# Sheets that contain tin and their mean nearest-neighbour distance, energy above the bulk and layer spacing

The following table gives calculated values for the mean nearest-neighbour distance, energy above the bulk and layer spacing of 11 sheets that contain tin. All values come from rev-vdW-DF2 calculations performed in Quantum ESPRESSO.

| crystal | form | mean nearest-neighbour distance (Å) | energy above the bulk (J/m²) | layer spacing (Å) |
|---|---|---|---|---|
| ZnSnSeS | 2 layers | 2.49 | 0.282 | 7.995 |
| InSnBiTe4 | 2 layers | 3.05 | 0.348 | 13.788 |
| ZrSnS4 | 2 layers | 2.56 | 0.304 | 5.879 |
| ZrSn2Se6 | 2 layers | 2.71 | 0.302 | 6.172 |
| SnSeS | 4 layers | 2.66 | 0.311 | 5.968 |
| SnSb2Te2Se2 | 2 layers | 2.94 | 0.458 | 13.786 |
| SnPb3O4 | 2 layers | 2.28 | 0.377 | 5.130 |
| GeSnPb2S4 | 2 layers | 2.60 | 0.780 | 11.342 |
| GeSnBi4Te8 | 2 layers | 3.06 | 0.323 | 13.867 |
| Sn2AsBr | 2 layers | 2.78 | 0.290 | 11.537 |
| PtSn3Se8 | 2 layers | 2.62 | 0.315 | 5.901 |

A larger layer spacing is usually accompanied by a larger mean nearest-neighbour distance in this table. An exception is ZnSnSeS compared with PtSn3Se8. Its layer spacing is larger: 7.995 Å versus 5.901 Å. Its mean nearest-neighbour distance is smaller: 2.49 Å versus 2.62 Å. GeSnPb2S4 and ZrSn2Se6 also run against the tendency: the layer spacing is larger for GeSnPb2S4, at 11.342 Å compared with 6.172 Å, while the mean nearest-neighbour distance of GeSnPb2S4, 2.60 Å, is smaller than that of ZrSn2Se6, 2.71 Å. The extremes of the mean nearest-neighbour distance in this set are GeSnBi4Te8, at 3.06 Å, and SnPb3O4, at 2.28 Å, the former being the largest and the latter the smallest.